Listed are 12 point defects in crystals that contain selenium with their maximum gap near the Fermi level, outward shift of the neighbours, defect formation energy and maximum shift of a host atom, as calculated by PBE+D3(BJ) in VASP 6.6.1.

| crystal | crystal structure | defect | max. gap near the Fermi level (eV) | mean outward shift of neighbours (Å) | defect formation energy (eV) | max. shift of a host atom (Å) |
|---|---|---|---|---|---|---|
| CrWSe2S2 | P3m1 | W-on-Cr antisite, cell of 24 atoms | 0.26 | 0.077 | -0.28 | 0.085 |
| GaIn3TeSe3 | P3m1 | Se vacancy (site 3 of 3), cell of 31 atoms | 0.26 | -0.283 | 2.35 | 0.285 |
| WSe2 | P6_3/mmc | W vacancy, −3% biaxial strain in the (0001) plane, cell of 23 atoms | 0.24 | -0.091 | 3.06 | 0.093 |
| Ga2In2SeS3 | P3m1 | Se-on-Ga antisite (site 2 of 2), cell of 32 atoms | 0.67 | 0.241 | 2.52 | 0.809 |
| SnSeS | P3m1 | S vacancy (site 1 of 3), cell of 35 atoms | 0.51 | 0.026 | 1.70 | 0.690 |
| Hf3Se2S4 | P3m1 | Se-on-S antisite (site 3 of 4), cell of 36 atoms | 0.40 | 0.031 | 0.57 | 0.040 |
| WMo3Se4S4 | P3m1 | Se-on-S antisite (site 2 of 4), cell of 36 atoms | 0.49 | 0.041 | 0.55 | 0.046 |
| W4Se3S5 | Cm | S-on-Se antisite (site 3 of 3), cell of 24 atoms | 0.88 | -0.024 | -0.58 | 0.025 |
| W2Mo2Se3S5 | P3m1 | Se-on-S antisite (site 3 of 5), cell of 36 atoms | 0.64 | 0.040 | 0.56 | 0.046 |
| Sn2SeS3 | P3m1 | S-on-Sn antisite (site 2 of 4), cell of 36 atoms | 0.76 | -0.089 | 2.22 | 0.139 |
| GaInSe2 | R3m | Se vacancy (next to 3 In), −1.6% biaxial strain in the (0001) plane, cell of 27 atoms | 0.90 | -0.316 | 1.51 | 0.373 |
| WMoSe4 | P-6m2 | W-on-Mo antisite, cell of 24 atoms | 0.80 | 0.003 | 0.36 | 0.005 |

- Crystals with a higher defect formation energy tend to have a larger maximum shift of a host atom as well, though not without exceptions.
- One departure from this is found for the W vacancy in WSe2 compared with the S vacancy in SnSeS. The defect formation energy is higher for the W vacancy in WSe2 (3.06 eV against 1.70 eV), but the maximum shift of a host atom is smaller (0.093 Å against 0.690 Å).
- Averaged over the 3 crystals that contain indium, the maximum shift of a host atom is 0.489 Å. For the remaining crystals the average is 0.130 Å.

Defect energies are given for neutral defects, with atoms exchanged with the pure elements.